Each of the 8 crystals of space group I4/mcm in this table has its density and band gap from a PBE calculation run in Quantum ESPRESSO.

\begin{tabular}{lrr}
\hline
crystal & density (g/cm³) & band gap (eV) \\
\hline
Ba3SiO5 & 5.6 & 3.6 \\
Ba3GeO5 & 5.8 & 2.8 \\
KSn2Br5 & 4.2 & 2.4 \\
CaOsSe3 & 6.8 & 0.0 \\
CuIr2 & 17.8 & 0.0 \\
Cr5B3 & 6.6 & 0.0 \\
Ta2Be & 13.8 & 0.0 \\
Ta2Si & 13.3 & 0.0 \\
\hline
\end{tabular}

Crystals with a higher density tend to have a smaller band gap. Ba3SiO5 and KSn2Br5 do not fit the pattern. The density of Ba3SiO5, 5.6 g/cm³, is higher than that of KSn2Br5, 4.2 g/cm³, but its band gap is larger: 3.6 eV versus 2.4 eV. No other crystal in the table reaches the density of CuIr2, 17.8 g/cm³, and none falls below that of KSn2Br5, 4.2 g/cm³.

With PBE, crystals usually come out slightly too large, so their densities are slightly too low.